### Overview of the calculated density of states near the Fermi level and formation energy of crystals of space group Pm

The table collects the calculated density of states near the Fermi level and formation energy of 9 crystals of space group Pm, obtained with PBE as implemented in GPAW. The mean atomic mass listed in the table is obtained from the formula alone, not from the calculations.

```
crystal     DOS within 0.2 eV of the Fermi level (states/eV per atom)  mean atomic mass (u)  formation energy (eV/atom)
Ge2Sn5C                                                          0.24                 93.85                      0.3885
Si4Ge3C                                                          0.13                 42.78                      0.2967
Si7C                                                             0.07                 26.08                      0.1527
Ni3Au3Sn2                                                        0.55                125.55                     -0.0335
MnCoSb2As2                                                       0.44                 84.54                     -0.1450
Zn3Pt3Sn2                                                        0.41                127.35                     -0.3427
Ni3PdSi4                                                         0.28                 49.35                     -0.4853
Ti3PtSi4                                                         0.64                 56.38                     -0.5782
Zr2TiNbSi4                                                       0.45                 54.45                     -0.8063
```

Across the table, a higher density of states near the Fermi level mostly coincides with a lower formation energy. One deviation is seen for Ni3Au3Sn2 compared with Ni3PdSi4: the density of states near the Fermi level is higher for Ni3Au3Sn2 (0.55 states/eV per atom) than for Ni3PdSi4 (0.28 states/eV per atom), whereas the formation energy of Ni3Au3Sn2 (-0.0335 eV/atom) is higher than that of Ni3PdSi4 (-0.4853 eV/atom). In the comparison of Ge2Sn5C with Si7C, a similar deviation is observed. The higher density of states near the Fermi level is found for Ge2Sn5C, with 0.24 states/eV per atom against 0.07 states/eV per atom, while the formation energy of Ge2Sn5C, 0.3885 eV/atom, is higher than the 0.1527 eV/atom calculated for Si7C. Values of the density of states near the Fermi level range from 0.07 states/eV per atom for Si7C to 0.64 states/eV per atom for Ti3PtSi4. A mean density of states near the Fermi level of 0.15 states/eV per atom is obtained for the 3 crystals that contain carbon, and one of 0.46 states/eV per atom for the rest.